**Point defects in crystals that contain silver, calculated density of states near the Fermi level and distance to the site's neighbours**

The following density of states near the Fermi level and distance to the site's neighbours of 10 point defects in crystals that contain silver come from calculations I ran in Quantum ESPRESSO 7.5 with PBEsol.

| crystal | crystal structure | defect | DOS within 0.4 eV of the Fermi level (states/eV per atom) | mean distance to neighbours (Å) |
|---|---|---|---|---|
| In4CuAg | I422 | 25% Ge | 0.33 | 3.2148 |
| AgAuHg2 | Pmm2 | 25% Pd, −1.5% biaxial strain in the (001) plane | 0.32 | 2.9421 |
| Ag5Pb2O6 | P-31m | 25% As | 0.09 | 1.8914 |
| YAgAu4 | F-43m | Cd-doped, cell of 24 atoms | 0.47 | 2.7208 |
| Mg2Ag5 | Immm | 25% Au | 0.28 | 2.9076 |
| Ag | R-3m | 16.7% Au | 0.27 | 2.8766 |
| Na3In2Ag | Fd-3m | Cd-doped, cell of 24 atoms | 0.35 | 3.0007 |
| In2Ag9Au | P4/mmm | 11.1% Pt | 0.32 | 2.8822 |
| Zn3Ag3Sn2 | Pm | 16.7% Al, −0.5% biaxial strain in the (010) plane | 0.30 | 2.8458 |
| RbAgF3 | I4/mcm | Cs-doped, cell of 30 atoms | 0.26 | 3.1136 |

Cd-doped YAgAu4 has the highest density of states near the Fermi level in the table, at 0.47 states/eV per atom, and Ag5Pb2O6 with 25% As the lowest, at 0.09 states/eV per atom. In this set, knowing the density of states near the Fermi level of a crystal tells little about its distance to the site's neighbours. Among the 3 entries that contain gold, the density of states near the Fermi level averages 0.37 states/eV per atom. The remaining crystals average 0.27 states/eV per atom.